## Crystals that contain indium, calculated density of states near the Fermi level and Fermi velocity

The table lists density of states near the Fermi level and Fermi velocity for 9 crystals that contain indium, calculated with PBE in ABINIT. Structures were relaxed beforehand with PBEsol. Mean atomic mass comes from the formula, not from the calculations.

```
crystal  structure  DOS within 0.2 eV of the Fermi level (states/eV per atom)  mean Fermi velocity (×10⁵ m/s)  mean atomic mass (u)
InBi     CsCl type                                                       0.59                            11.6                161.90
InBi     NiAs type                                                       0.59                             8.5                161.90
HfIn     CsCl type                                                       1.23                             3.8                146.66
BaIn     CsCl type                                                       0.83                             5.0                126.08
ZrIn     CsCl type                                                       1.28                             3.2                103.02
InAgSe2       R-3m                                                       0.31                             4.6                 95.16
LiInAg2    Heusler                                                       0.27                            12.7                 84.38
InBSbAs       P3m1                                                       0.41                             7.5                 80.58
Ca3In        Fm-3m                                                       0.69                             4.1                 58.76
```

Crystals with a higher density of states near the Fermi level mostly have a lower Fermi velocity. InBi (CsCl type) and InAgSe2 break the pattern. The density of states near the Fermi level of InBi (CsCl type) is higher (0.59 states/eV per atom against 0.31 states/eV per atom), but its Fermi velocity is higher (11.6 ×10⁵ m/s against 4.6 ×10⁵ m/s). Of all entries, ZrIn has the highest density of states near the Fermi level (1.28 states/eV per atom) and LiInAg2 the lowest (0.27 states/eV per atom).